**Minimum direct gaps of crystals that contain silicon: Calculated Values**

Calculated with GLLB-SC in GPAW, the minimum direct gaps of 15 crystals that contain silicon are collected in the table below. Before these calculations, all structures had been relaxed with r2SCAN. The mean atomic mass is not a calculated result but follows from the formula.

\begin{tabular}{lrrr}
\hline
crystal & structure & minimum direct gap (eV) & mean atomic mass (u) \\
\hline
Si3N4 & P6\_3/m & 7.54 & 20.0 \\
Zr3Si3N8 & P-6 & 4.05 & 33.6 \\
Si7Ge & P-43m & 0.73 & 33.7 \\
Zr3SiO8 & P-43m & 7.04 & 35.8 \\
Si2Ge & Imm2 & 1.45 & 42.9 \\
HfSiO4 & I4\_1/amd & 9.03 & 45.1 \\
Si2PbN4 & P2\_1/m & 2.14 & 45.6 \\
WSiSn2O8 & R3m & 3.75 & 48.1 \\
SiGe & I2\_12\_12\_1 & 1.01 & 50.4 \\
Si3Sn & Pmn2\_1 & 0.59 & 50.7 \\
Si3Sn & Cmcm & 0.72 & 50.7 \\
Si3Ge5 & Cm & 0.55 & 55.9 \\
Si4Ge5Sn & I-4 & 1.59 & 59.4 \\
Si3Ge4Sn & Pmm2 & 0.60 & 61.7 \\
SiSn & P-6m2 & 0.45 & 73.4 \\
\hline
\end{tabular}

Crystals with a larger minimum direct gap mostly have a lower mean atomic mass. Compare WSiSn2O8 with Si7Ge: the minimum direct gap is 3.75 eV against 0.73 eV, while the mean atomic mass is 48.1 u against 33.7 u, so WSiSn2O8 has the higher mean atomic mass despite the larger minimum direct gap. The 3 crystals that contain oxygen have a mean minimum direct gap of 6.61 eV, the others one of 1.78 eV.